## Electron affinity, band gap and ionisation energy of films that contain boron

This table holds 6 films that contain boron. Each row gives the electron affinity, band gap and ionisation energy, calculated with PBE0@PBE in GPAW. We take the structures as relaxed with PBEsol.

| crystal | crystal structure | film | electron affinity (eV) | band gap (eV) | ionisation energy (eV) |
|---|---|---|---|---|---|
| BN(110) | zinc blende | 5.1 Å | 3.06 | 4.733 | 7.80 |
| AlBN2(100) | Pmn2_1 | 4.2 Å | 2.24 | 4.247 | 6.49 |
| AlGaB2N4(11-20) | P3m1 | 7.2 Å | 2.13 | 4.151 | 6.29 |
| Al2B3SbN6(11-20) | – | 9 Å, Sb at the surface | 1.13 | 4.965 | 6.09 |
| BAs(110) | zinc blende | 6.8 Å | 4.13 | 1.845 | 5.98 |
| InBSbP(11-20) | P3m1 | 3.9 Å | 3.70 | 2.116 | 5.81 |

The electron affinity of BAs(110) is 4.13 eV. This is the largest value here. The smallest value belongs to Al2B3SbN6(11-20), at 1.13 eV. The table shows a trend. The band gap is usually smaller in crystals whose electron affinity is larger. AlGaB2N4(11-20) has an electron affinity of 2.13 eV and a band gap of 4.151 eV. BN(110) has a larger electron affinity, 3.06 eV. Its band gap, 4.733 eV, is nonetheless larger. This pair goes against the trend. The mean electron affinity is 1.83 eV for the 3 crystals that contain aluminium and 3.63 eV for all others.